Effective electron masses across crystals of three elements

We run PBE calculations in CP2K 2026.2 on 11 crystals of three elements and collect their effective electron masses in the table below. Before these calculations, we relax the crystal structures with a different method, PBEsol. The mean atomic mass in the table doesn't come from the calculations. We get it straight from the formula.

\begin{tabular}{lrr}
\hline
crystal & mean atomic mass (u) & electron mass (mₑ) \\
\hline
Y3ScO6 (P3m1) & 41 & 1.2 \\
NaLi2F3 (P2/m) & 16 & 0.7 \\
V2Cd2O7 (Fd-3m) & 40 & 0.7 \\
ZrGeO4 (I-4m2) & 38 & 0.6 \\
GaBiO3 (C2/m) & 65 & 0.5 \\
AlBN2 (P3m1) & 16 & 0.5 \\
Li2AuCl3 (P-3m1) & 53 & 0.5 \\
Si3Ge3N8 (R3) & 30 & 0.4 \\
Mg2SnS3 (Immm) & 44 & 0.4 \\
KInS2 (I-42d) & 55 & 0.3 \\
AlGa5N6 (Cm) & 38 & 0.2 \\
\hline
\end{tabular}

Of all these crystals, AlGa5N6 shows the smallest effective electron mass at 0.2 mₑ, while Y3ScO6 reaches 1.2 mₑ, the largest effective electron mass here. If we plot mean atomic mass against effective electron mass for these crystals, we get no clear pattern. The 4 crystals that contain oxygen have a mean effective electron mass of 0.8 mₑ, and the others have one of 0.4 mₑ.